Results for point defects in crystals that contain nitrogen: maximum gap near the Fermi level and defect formation energy

The table lists the maximum gap near the Fermi level and defect formation energy of 8 point defects in crystals that contain nitrogen, calculated with PBEsol in Quantum ESPRESSO 7.5.

| crystal | crystal structure | defect | max. gap near the Fermi level (eV) | defect formation energy (eV) |
|---|---|---|---|---|
| YSc2InN4 | R3m | Y vacancy, cell of 31 atoms | 1.00 | 8.378 |
| AlN | zinc blende | N vacancy, cell of 31 atoms | 2.65 | 5.837 |
| Ca2ZnN2 | I4/mmm | Ca interstitial, cell of 26 atoms | 0.38 | 2.381 |
| Al2GaB3N6 | P31m | Ga-on-Al antisite, cell of 36 atoms | 3.83 | 1.937 |
| LiMgN | Pnma | Mg-on-Li antisite, cell of 24 atoms | 2.20 | 1.720 |
| Ga3In2N5 | R3m | Ga-on-In antisite (site 1 of 2), cell of 30 atoms | 0.35 | -1.499 |
| AlInBN3 | Cm | Al-on-In antisite (site 2 of 2), cell of 36 atoms | 1.00 | -3.004 |
| InAlN2 | P3m1 | Al-on-In antisite, cell of 36 atoms | 1.08 | -3.131 |

In these results, defect formation energy and maximum gap near the Fermi level did not appear to be related in any clear way. Of all entries, the maximum gap near the Fermi level of the Ga-on-Al antisite in Al2GaB3N6 was largest (3.83 eV), and that of the Ga-on-In antisite in Ga3In2N5 was smallest (0.35 eV). Of the entries, 4 contain indium. Their mean maximum gap near the Fermi level was 0.86 eV, compared with 2.27 eV for the others. The pure elements served as the reservoir for exchanged atoms, and the defects were neutral.